Computed values of elastic constant C13, volume per atom, elastic constant C44 and Poisson's ratio for crystals that contain silicon

Calculations with PBEsol in Quantum ESPRESSO give the elastic constant C13, volume per atom, elastic constant C44 and Poisson's ratio listed below for 6 crystals that contain silicon.

```
crystal,C13 (GPa),volume per atom (Å³),C44 (GPa),Poisson's ratio
TiSiO4 (I-4m2),155.4,10.05,87,0.31
ZrHfSiGeO8 (I-4m2),148.4,11.18,95,0.31
TiNiSi (P-62m),135.0,12.79,138,0.26
MoSi2 (P6_222),130.8,13.20,150,0.21
LaIr2Si2 (I4/mmm),95.5,17.23,115,0.23
SiSn (P-6m2),25.3,26.87,28,0.25
```

The volume per atom is largest for SiSn, at 26.87 Å³, and smallest for TiSiO4, at 10.05 Å³. The order of the crystals by elastic constant C13 is the exact reverse of their order by volume per atom.